# Crystals that contain sulfur: density of states near the Fermi level, volume per atom and density

The following table gives the density of states near the Fermi level, volume per atom and density for 15 crystals that contain sulfur. The values are results of LDA calculations run in SIESTA 5.4.2. Unlike the other columns, the mean atomic mass is derived from the formula alone and not from the calculations.

| crystal | structure | DOS within 0.2 eV of the Fermi level (states/eV per atom) | mean atomic mass (u) | volume per atom (Å³) | density (g/cm³) |
|---|---|---|---|---|---|
| TaS | NiAs type | 0.58 | 106.50 | 14.708 | 12.0 |
| Hf2SeS | Imm2 | 0.07 | 117.00 | 17.426 | 11.1 |
| HfW2S6 | P3m1 | 0.13 | 82.06 | 17.653 | 7.7 |
| ZrReTe2S2 | P-6m2 | 0.88 | 99.46 | 21.819 | 7.6 |
| CuPbTeS | R3m | 0.56 | 107.60 | 23.636 | 7.6 |
| InAuTeS | R3m | 0.08 | 117.86 | 26.874 | 7.3 |
| TiWSe3S | P3m1 | 0.23 | 83.45 | 19.410 | 7.1 |
| Cu2TeS | P4mm | 0.58 | 71.69 | 17.887 | 6.7 |
| GaSb3Te5S | R3m | 0.16 | 110.51 | 28.370 | 6.5 |
| Ti2SeS | Imm2 | 0.19 | 51.69 | 15.305 | 5.6 |
| VS | NiAs type | 0.68 | 41.50 | 12.593 | 5.5 |
| TiSeS | P2_1/m | 0.26 | 52.97 | 18.805 | 4.7 |
| TiSeS | P6_3mc | 0.28 | 52.97 | 19.602 | 4.5 |
| CrCdS2 | R3m | 0.50 | 57.13 | 21.413 | 4.4 |
| KGaSO | Pmm2 | 0.10 | 39.22 | 19.672 | 3.3 |

Of all crystals listed, TaS shows the highest density (12.0 g/cm³). At the other end of the range stands KGaSO, with 3.3 g/cm³. The data suggest that mean atomic mass and density are linked, in the sense that a higher density is mostly found together with a higher mean atomic mass. Against this tendency, GaSb3Te5S has a higher mean atomic mass than HfW2S6 (110.51 u and 82.06 u) but a lower density (6.5 g/cm³ and 7.7 g/cm³). GaSb3Te5S is less dense than HfW2S6 even though its atoms are heavier. The reason is that they take up more room, with a volume per atom of 28.370 Å³ against 17.653 Å³. Although the mean atomic mass of Hf2SeS (117.00 u) is close to that of InAuTeS (117.86 u), the two differ clearly in density, with 11.1 g/cm³ against 7.3 g/cm³.

With LDA, calculated volumes are usually a little too small. The densities are correspondingly slightly high.